# Calculated values of effective hole mass, minimum direct gap and effective electron mass, crystals of three elements

For 8 crystals of three elements, the effective hole mass, minimum direct gap and effective electron mass were calculated with LAK in VASP. The results are given below. All structures had previously been relaxed with PBE. The column for mean atomic mass is derived from the formula of each crystal and involves no calculation.

| crystal | mean atomic mass (u) | hole mass (mₑ) | minimum direct gap (eV) | electron mass (mₑ) |
|---|---|---|---|---|
| Ca2PbF6 (P-3m1) | 44.6 | 4.61 | 5.53 | 0.7 |
| Si4SnC5 (R3m) | 29.1 | 0.63 | 3.24 | 0.4 |
| SiGeS4 (I-4) | 38.2 | 1.36 | 3.16 | 1.1 |
| Al5AsP4 (R3m) | 33.4 | 0.41 | 3.08 | 0.4 |
| AlGa5N6 (Cm) | 38.3 | 0.51 | 2.89 | 0.2 |
| Si3Ge3N8 (R-3m) | 29.6 | 0.67 | 2.62 | 0.3 |
| MgPb3Se4 (R-3m) | 120.2 | 0.21 | 1.24 | 0.3 |
| Al2Ga3Sb5 (I-4m2) | 87.2 | 0.13 | 0.85 | 0.1 |

The effective electron mass ranges from 0.1 mₑ for Al2Ga3Sb5 to 1.1 mₑ for SiGeS4. Ranked by effective electron mass, the crystals largely follow the same ranking in minimum direct gap, but the match is not exact. Compare MgPb3Se4 and AlGa5N6: the effective electron mass is 0.3 mₑ for MgPb3Se4 and 0.2 mₑ for AlGa5N6, so MgPb3Se4 has the larger effective electron mass. Its minimum direct gap is nevertheless smaller, at 1.24 eV against 2.89 eV.